## A comparison of minimum direct gaps across crystals of space group P3m1

Calculations with r2SCAN in VASP provide the minimum direct gaps of the 15 crystals of space group P3m1 shown in the table below. These calculations start from structures that had already been relaxed with PBE. Unlike the other quantities, the mean atomic mass is not calculated but derived from the chemical formula.

```
crystal      mean atomic mass (u)  minimum direct gap (eV)
Si4GeC5                        25                     3.25
Si4SnC5                        29                     2.77
Mg2CdO3                        35                     1.45
HfSi4C5                        35                     1.36
Si4PbC5                        38                     1.20
SiSn3O8                        43                     2.33
Si2Ge                          43                     1.43
Si5Sn                          43                     0.60
Al2InP3                        44                     2.29
Al8Sb3As2P3                    51                     0.46
CsRbHfF6                       57                     7.91
La2LuScO6                      59                     4.12
GaIn2P3                        65                     0.80
HfSnC2                         80                     1.50
Cd5HgSe4S2                     95                     0.63
```

Of the crystals listed, CsRbHfF6 has the largest minimum direct gap, at 7.91 eV, and Al8Sb3As2P3 the smallest minimum direct gap, at 0.46 eV. In these data, knowledge of the mean atomic mass gives little indication of the minimum direct gap. The mean minimum direct gap is 3.59 eV among the 3 crystals that contain hafnium and 1.78 eV among those that do not. A regular decrease in the minimum direct gap is seen when a single element is replaced by heavier members of its group: Si4GeC5 3.25 eV, Si4SnC5 2.77 eV, Si4PbC5 1.20 eV.